# Table of volume per atom and net spin moment per atom for crystals that contain thulium

The table lists the volume per atom and net spin moment per atom of 9 crystals that contain thulium, calculated with PBEsol in VASP.

| crystal | structure | volume per atom (Å³) | net moment per atom (μB) |
|---|---|---|---|
| TmInFe2 | Heusler | 16.3 | 1.398 |
| TmSb | rock salt | 28.7 | 0.758 |
| TmCo3Ag2 | P6/mmm | 15.6 | 0.716 |
| TmCd | CsCl type | 25.3 | 0.637 |
| TmNiAs | half-Heusler | 17.9 | 0.594 |
| TmAl2 | cubic Laves | 19.6 | 0.426 |
| TmInCu2 | Heusler | 17.4 | 0.369 |
| TmInAg2 | Heusler | 20.4 | 0.349 |
| TmAl3 | Cu3Au type | 18.3 | 0.313 |

The net spin moment per atom is largest for TmInFe2, at 1.398 μB, and smallest for TmAl3, at 0.313 μB. No clear trend links the net spin moment per atom to the volume per atom among these crystals.